### Calculated formation energy and minimum direct gap for crystals that contain gallium

The table lists the formation energy and minimum direct gap of 17 crystals that contain gallium, calculated with r2SCAN in VASP 6.6.1.

\begin{tabular}{lrrr}
\hline
crystal & structure & formation energy (eV/atom) & minimum direct gap (eV) \\
\hline
AlGaO3 & Cc & -2.635 & 4.0 \\
GaHO2 & P2\_13 & -1.632 & 3.5 \\
GaAl3N4 & Pm & -1.435 & 4.2 \\
Al2GaInN4 & Cm & -0.973 & 2.3 \\
Al2GaInN4 & P3m1 & -0.957 & 1.5 \\
ScGa5N6 & P-4m2 & -0.836 & 2.3 \\
YGa2N3 & P2\_1/m & -0.775 & 1.5 \\
Zn2GaAgSe4 & I-42m & -0.685 & 1.2 \\
GaCuSeS & P-4 & -0.642 & 0.9 \\
GaInAg2S4 & I-42m & -0.590 & 0.9 \\
AlGa2As2P & Pm & -0.533 & 1.7 \\
ScGaIn4N6 & P3 & -0.494 & 1.2 \\
AlGaInAs3 & Imm2 & -0.475 & 1.0 \\
Ga4As3P & Amm2 & -0.467 & 1.2 \\
Ga5AsP3N & Imm2 & -0.392 & 0.9 \\
Al2GaB2As5 & Imm2 & -0.211 & 0.7 \\
GaGe2SbTe5 & Cm & -0.075 & 0.5 \\
\hline
\end{tabular}

Of all entries, GaGe2SbTe5 has the highest formation energy, at -0.075 eV/atom, and AlGaO3 the lowest, at -2.635 eV/atom. Crystals with a higher formation energy tend to have a smaller minimum direct gap. Despite a formation energy of -0.467 eV/atom, higher than the -0.642 eV/atom of GaCuSeS, Ga4As3P has a minimum direct gap of 1.2 eV, which is larger than the 0.9 eV of GaCuSeS. For the 5 crystals that contain arsenic, the mean formation energy is -0.416 eV/atom, compared with -0.977 eV/atom for all other entries. As with all such calculations, it remains open whether all of these crystals can be made. Several exist only on paper.